Table of distance to the site's neighbours, change in volume per atom, maximum atomic spin moment and maximum gap near the Fermi level for point defects in crystals that contain zirconium

The table below gives the distance to the site's neighbours, change in volume per atom, maximum atomic spin moment and maximum gap near the Fermi level of 9 point defects in crystals that contain zirconium, calculated with PBEsol in Quantum ESPRESSO.

```
crystal     crystal structure                                                             defect  mean distance to neighbours (Å)  change in volume (%)  max. spin moment of an atom (μB)  max. gap near the Fermi level (eV)
ZrTi2Pb3O9                 Pm                                         Fe-doped, cell of 30 atoms                            1.951                  -1.0                             2.767                                0.96
Zr3HfO8                  Amm2                                         Nb-doped, cell of 24 atoms                            2.000                  -0.8                             0.436                                3.45
ZrHfO4                  P-4m2                     12.5% N, −1% biaxial strain in the (001) plane                            2.136                   0.4                             0.524                                2.87
Sr2ZrTiO6                I4/m                                          N-doped, cell of 40 atoms                            2.039                   0.5                             0.450                                2.09
BaZrO3                 I4/mcm                                          N-doped, cell of 30 atoms                            2.158                   0.6                             0.597                                2.17
ZrO2                   P2_1/c                                          P-doped, cell of 24 atoms                            2.529                   1.8                             0.357                                1.36
ZrHfSi2O8                  Cm                                                              25% V                            1.942                   2.6                             0.669                                2.02
ZrTiO4                  I-4m2  Bi-doped, −1% biaxial strain in the (001) plane, cell of 30 atoms                            2.189                   3.8                             0.110                                1.32
ZrHfTi2O8                Cmm2                                                            12.5% P                            2.563                  16.9                             0.343                                0.64
```

There is a general tendency for the distance to the site's neighbours to be smaller where the maximum atomic spin moment is larger. This does not hold for N-doped BaZrO3 and Nb-doped Zr3HfO8. The maximum atomic spin moment of N-doped BaZrO3 is larger, at 0.597 μB against 0.436 μB, but its distance to the site's neighbours is larger, at 2.158 Å against 2.000 Å. In the table, Fe-doped ZrTi2Pb3O9 has the largest maximum atomic spin moment and Bi-doped ZrTiO4 the smallest maximum atomic spin moment, with values of 2.767 μB and 0.110 μB respectively.